# Calculated maximum shift of a host atom, density of states near the Fermi level and defect formation energy of point defects in crystals that contain tin

Calculations with r2SCAN in the unnamed plane-wave code have now been completed for 10 point defects in crystals that contain tin, and the table presents the resulting maximum shift of a host atom, density of states near the Fermi level and defect formation energy.

| crystal | crystal structure | defect | max. shift of a host atom (Å) | DOS within 0.4 eV of the Fermi level (states/eV per atom) | defect formation energy (eV) |
|---|---|---|---|---|---|
| Cu6SnO8 | Fm-3m | Sn-on-Cu antisite, cell of 30 atoms | 0.1 | 0.430 | -0.48 |
| Cu3Ag3Sn2 | Pm | Sn-on-Ag antisite (site 1 of 3), cell of 32 atoms | 0.1 | 0.238 | 0.98 |
| GeSn4C3 | R3m | Sn-on-Ge antisite, cell of 32 atoms | 0.2 | 0.173 | 1.09 |
| CoCuSn2 | P-3m1 | Sn-on-Cu antisite, cell of 36 atoms | 0.2 | 0.549 | 0.66 |
| Li7Sn2 | Cmmm | Li vacancy (site 1 of 6), cell of 35 atoms | 0.3 | 0.158 | 0.27 |
| Si4Sn3 | R3m | O interstitial, cell of 43 atoms | 0.4 | 0.123 | -3.81 |
| SiGeSn2 | P3m1 | Sn vacancy (site 3 of 4), cell of 31 atoms | 0.4 | 0.224 | 3.05 |
| WSnO4 | I4_1md | W vacancy, cell of 23 atoms | 0.5 | 0.201 | 0.74 |
| SnSb2Te2S2 | R-3m | Sb vacancy, cell of 27 atoms | 0.5 | 0.363 | -0.23 |
| GeSn2Te4 | C2/m | Kr interstitial, cell of 36 atoms | 3.1 | 0.400 | 2.47 |

A distinction can be drawn between the 3 crystals that contain germanium, with a mean maximum shift of a host atom of 1.2 Å, and the rest, with 0.3 Å. A comparison of maximum shift of a host atom and defect formation energy across the table reveals no clear trend. Each defect is taken to be neutral, and its energy refers to exchange of atoms with the pure elements.